Calculated minimum direct gap, electron affinity and ionisation energy for films that contain oxygen

The following table covers 10 films that contain oxygen. It shows their calculated minimum direct gap, electron affinity and ionisation energy, obtained with HSE06 in the unnamed code. The crystal structures were relaxed beforehand with PBEsol, a different method from the one used for these values.

```
crystal             crystal structure    film  minimum direct gap (eV)  electron affinity (eV)  ionisation energy (eV)
SiO2(100)                    P4_12_12   5.0 Å                    7.649                     2.2                   9.843
GeO2(0001)                     P3_121  17.1 Å                    5.215                     4.6                   9.665
NbAlO4(100)                      P2_1   4.9 Å                    4.538                     4.2                   8.717
Sc2O3(0001)                     P-3m1  16.6 Å                    5.678                     2.5                   7.966
Cd2H2BrClO2(11-20)               P3m1   7.4 Å                    4.223                     3.7                   7.917
LuGaO3(001)                      C2/m   6.0 Å                    3.575                     3.8                   7.371
TiO2(001)                    I4_1/amd  11.9 Å                    3.208                     4.3                   7.113
Li2ScInO4(100)                  I-4m2   6.4 Å                    4.429                     2.1                   6.045
CoAgO2(11-20)                P6_3/mmc   7.1 Å                    1.855                     3.9                   5.693
ScIn2Cu3O6(010)                  C2/m   9.8 Å                    1.781                     3.1                   4.898
```

For the ionisation energy, the two ends of the range are SiO2(100) and ScIn2Cu3O6(010). SiO2(100) sits at the top with 9.843 eV, and ScIn2Cu3O6(010) sits at the bottom with 4.898 eV. Sorting the rows by ionisation energy reveals a pattern. Crystals whose ionisation energy is higher tend to have a minimum direct gap that is larger, though not in every case. Not every pair fits. Compare LuGaO3(001) (ionisation energy 7.371 eV, minimum direct gap 3.575 eV) with Li2ScInO4(100) (ionisation energy 6.045 eV, minimum direct gap 4.429 eV). The ionisation energy is higher for LuGaO3(001), and yet the minimum direct gap is smaller. SiO2(100) and GeO2(0001) have nearly the same ionisation energy, 9.843 eV and 9.665 eV. Their values of minimum direct gap, however, differ clearly: 7.649 eV against 5.215 eV. Averaged over the 3 crystals that contain scandium, the ionisation energy is 6.303 eV. Averaged over all other crystals, it is 8.046 eV.